Computed density of states near the Fermi level, volume per atom and Fermi velocity of crystals of space group Cmmm

Listed here are 11 crystals of space group Cmmm with their density of states near the Fermi level, volume per atom and Fermi velocity. These are calculated values, obtained with PBE in GPAW 26.7.0, not measurements. Unlike the other columns, the mean atomic mass was not calculated but simply taken from the formula.

```
crystal  mean atomic mass (u)  DOS within 0.2 eV of the Fermi level (states/eV per atom)  volume per atom (Å³)  mean Fermi velocity (×10⁵ m/s)
CuRh                    83.23                                                        1.3                 13.50                            3.47
WSi                    105.96                                                        0.6                 14.63                            7.81
TaMn                   117.94                                                        1.0                 14.75                            4.05
Al3Cu                   36.12                                                        0.3                 15.19                           11.38
TiVGe2                  61.02                                                        0.7                 15.38                            3.05
TiW                    115.85                                                        1.4                 16.16                            3.97
NbRe                   139.56                                                        0.6                 16.25                            6.88
TaW3                   183.12                                                        0.4                 16.56                            7.18
NbAl                    59.94                                                        0.5                 16.82                            5.14
HfTi                   113.18                                                        1.9                 19.94                            2.90
ScHf                   111.72                                                        2.0                 23.22                            2.43
```

Broadly, the Fermi velocity moves against the density of states near the Fermi level: a higher density of states near the Fermi level mostly goes with a lower Fermi velocity. TiW and TiVGe2 show an exception. The density of states near the Fermi level is higher for TiW (1.4 states/eV per atom, against 0.7 states/eV per atom for TiVGe2), yet the Fermi velocity of TiW is higher: 3.97 ×10⁵ m/s against 3.05 ×10⁵ m/s. Of the crystals listed, ScHf has the highest density of states near the Fermi level, at 2.0 states/eV per atom, and Al3Cu has the lowest density of states near the Fermi level, at 0.3 states/eV per atom.